# Crystals that contain zinc: elastic constant C44 and bulk modulus

The table below gives the elastic constant C44 and bulk modulus of 6 crystals that contain zinc, calculated with r2SCAN+D3(BJ)-ATM in the unnamed plane-wave code. The mean atomic mass comes from the formula of each crystal rather than from the calculations.

\begin{tabular}{lrrrr}
\hline
crystal & structure & C44 (GPa) & mean atomic mass (u) & bulk modulus (GPa) \\
\hline
ZnCl2 & R-3m & 5.38 & 45.43 & 25.9 \\
ZnCdSe2 & P-4m2 & 28.67 & 83.93 & 59.9 \\
MgZnSeS & P3m1 & 18.96 & 50.18 & 63.8 \\
Zn2SeS & P-4m2 & 45.34 & 60.45 & 73.7 \\
Zn2SnO4 & spinel & 82.78 & 44.78 & 177.5 \\
ZnSiN2 & P3m1 & 78.38 & 30.37 & 192.4 \\
\hline
\end{tabular}

On the whole, the bulk modulus and the elastic constant C44 rise together: a higher bulk modulus mostly goes with a higher elastic constant C44. For MgZnSeS and ZnCdSe2, the relation is reversed. The bulk modulus of MgZnSeS is higher (63.8 GPa against 59.9 GPa), but its elastic constant C44 is lower (18.96 GPa against 28.67 GPa). Among these crystals, ZnSiN2 has the highest bulk modulus (192.4 GPa) and ZnCl2 the lowest (25.9 GPa).